### Young's modulus, elastic constant C33 and density for crystals of space group P3m1 that contain nitrogen

Listed: 10 crystals of space group P3m1 that contain nitrogen, with their Young's modulus, elastic constant C33 and density from PET-OMat-S calculations in UPET.

| crystal | Young's modulus (GPa) | C33 (GPa) | density (g/cm³) |
|---|---|---|---|
| CdGeBiN | 32 | 71.88 | 6.978 |
| Sc3Ga5N8 | 175 | 250.57 | 4.803 |
| GaInN2 | 194 | 285.26 | 6.346 |
| Al2B2P3N | 199 | 329.12 | 2.787 |
| ZnSiN2 | 228 | 352.23 | 4.678 |
| TiCrN | 229 | 370.86 | 5.759 |
| ZrHfMoN3 | 240 | 402.08 | 9.970 |
| Al4GaBN6 | 194 | 421.71 | 3.741 |
| ZrCr2MoN4 | 374 | 573.64 | 7.242 |
| W3MoN4 | 215 | 677.14 | 12.268 |

- The highest elastic constant C33 belongs to W3MoN4, at 677.14 GPa. The lowest belongs to CdGeBiN, at 71.88 GPa.
- Elastic constant C33 and Young's modulus mostly rise together: a higher elastic constant C33 usually means a higher Young's modulus.
- Counterexample: Al4GaBN6 and ZnSiN2. Elastic constant C33: 421.71 GPa and 352.23 GPa. Young's modulus: 194 GPa and 228 GPa. So Al4GaBN6 has the higher elastic constant C33 and yet the lower Young's modulus.
- For the 3 crystals that contain molybdenum, the elastic constant C33 averages 550.95 GPa. For the remaining crystals it averages 297.38 GPa.